Calculations with r2SCAN in VASP 6.6.1 give the distance to the site's neighbours, change in volume per atom and maximum gap near the Fermi level for the 10 tin-doped crystals in the table below.

```
crystal,crystal structure,defect,mean distance to neighbours (Å),change in volume (%),max. gap near the Fermi level (eV)
AlGaInSb3,Cm,"Sn-doped, cell of 24 atoms",2.8799,1.0,0.20
Ga3InAs4,Amm2,"Sn-doped, cell of 32 atoms",2.6521,2.5,0.36
Ga2In2As3P,R3m,"Sn-doped, cell of 32 atoms",2.5988,1.0,0.36
Cu2O,Pn-3m,"Sn-doped, cell of 24 atoms",2.2810,4.4,0.61
Ga3In4AsP6,Cm,"Sn-doped, cell of 28 atoms",2.6773,2.6,0.71
Sb3AsSe3,R3m,"Sn-doped, cell of 28 atoms",2.6342,-1.1,1.45
Al3In2AsP4,R3m,"Sn-doped, cell of 40 atoms",2.5346,-0.1,1.51
HfTiO4,I4_1md,"Sn-doped, cell of 36 atoms",2.0619,1.3,2.77
Al2SiO5,Pnnm,"Sn-doped, cell of 32 atoms",2.1860,4.9,3.56
CaAs2O6,P-31m,"Sn-doped, cell of 27 atoms",2.0497,3.4,4.06
```

As a rule of thumb, a larger distance to the site's neighbours goes with a smaller maximum gap near the Fermi level in this table, with some exceptions. Sn-doped Ga3In4AsP6 and Sn-doped Ga2In2As3P go against the tendency. Although the distance to the site's neighbours of Sn-doped Ga3In4AsP6 is larger (2.6773 Å versus 2.5988 Å), its maximum gap near the Fermi level is larger than that of Sn-doped Ga2In2As3P (0.71 eV versus 0.36 eV).

The same kind of exception appears with Sn-doped Sb3AsSe3 and Sn-doped Cu2O. Here Sn-doped Sb3AsSe3 is the one with the larger distance to the site's neighbours, 2.6342 Å as opposed to 2.2810 Å, yet the maximum gap near the Fermi level of Sn-doped Sb3AsSe3, 1.45 eV, is larger than the 0.61 eV found for Sn-doped Cu2O. The 4 crystals that contain oxygen have a mean maximum gap near the Fermi level of 2.75 eV, the others one of 0.77 eV.